Sheets that contain rhenium compared by mean nearest-neighbour distance and density of states near the Fermi level

This table covers 6 sheets that contain rhenium. The mean nearest-neighbour distance and density of states near the Fermi level shown for each were calculated with PBE+D3(BJ), with the unnamed code as the code.

| crystal | form | mean nearest-neighbour distance (Å) | DOS within 0.2 eV of the Fermi level (states/eV per atom) |
|---|---|---|---|
| ReMoS4 | 4 layers | 2.3854 | 0.47 |
| ReMo4S10 | single layer | 2.3904 | 0.37 |
| ReW2MoS8 | 2 layers | 2.4023 | 0.45 |
| ReTeS | single layer | 2.5074 | 0.76 |
| ReMoSe4 | 2 layers | 2.5119 | 0.42 |
| ReWSe4 | 3 layers | 2.5147 | 0.38 |

Comparing the mean nearest-neighbour distance with the density of states near the Fermi level across the table shows no clear pattern. The mean nearest-neighbour distance barely differs between ReTeS (2.5074 Å) and ReMoSe4 (2.5119 Å), yet the density of states near the Fermi level is 0.76 states/eV per atom for the first and 0.42 states/eV per atom for the second.